## Calculated bulk modulus and mean nearest-neighbour distance of crystals of space group P4/mmm that contain silver

We calculate the bulk modulus and mean nearest-neighbour distance of 13 crystals of space group P4/mmm that contain silver with r2SCAN, using the unnamed code, and collect the values in the table below.

```json
[
  {"crystal": "Li2MgAg", "bulk modulus (GPa)": 34.91, "mean nearest-neighbour distance (Å)": 2.875},
  {"crystal": "AgSb", "bulk modulus (GPa)": 71.64, "mean nearest-neighbour distance (Å)": 3.141},
  {"crystal": "Mg2AgAu", "bulk modulus (GPa)": 81.87, "mean nearest-neighbour distance (Å)": 2.843},
  {"crystal": "Al3Ag", "bulk modulus (GPa)": 97.79, "mean nearest-neighbour distance (Å)": 2.836},
  {"crystal": "ZrAg", "bulk modulus (GPa)": 107.14, "mean nearest-neighbour distance (Å)": 3.005},
  {"crystal": "TiAlAg2", "bulk modulus (GPa)": 114.77, "mean nearest-neighbour distance (Å)": 2.780},
  {"crystal": "AgAu", "bulk modulus (GPa)": 128.96, "mean nearest-neighbour distance (Å)": 2.876},
  {"crystal": "Al5AgWMo", "bulk modulus (GPa)": 157.45, "mean nearest-neighbour distance (Å)": 2.725},
  {"crystal": "Al4Ni3Ag", "bulk modulus (GPa)": 157.76, "mean nearest-neighbour distance (Å)": 2.499},
  {"crystal": "AgPt", "bulk modulus (GPa)": 172.66, "mean nearest-neighbour distance (Å)": 2.766},
  {"crystal": "AgRh3", "bulk modulus (GPa)": 206.19, "mean nearest-neighbour distance (Å)": 2.666},
  {"crystal": "NiAgRu2", "bulk modulus (GPa)": 229.08, "mean nearest-neighbour distance (Å)": 2.586},
  {"crystal": "AgIr2W", "bulk modulus (GPa)": 231.23, "mean nearest-neighbour distance (Å)": 2.712}
]
```

On the whole, the bulk modulus falls as the mean nearest-neighbour distance rises, with some exceptions. An exception is AgAu: its mean nearest-neighbour distance of 2.876 Å is larger than that of Al3Ag (2.836 Å), while its bulk modulus of 128.96 GPa is higher than that of Al3Ag (97.79 GPa). A close match in mean nearest-neighbour distance, 2.875 Å for Li2MgAg and 2.876 Å for AgAu, comes here with a clear gap in bulk modulus, 34.91 GPa against 128.96 GPa. AgIr2W has the highest bulk modulus in the table, 231.23 GPa, and Li2MgAg has the lowest, 34.91 GPa.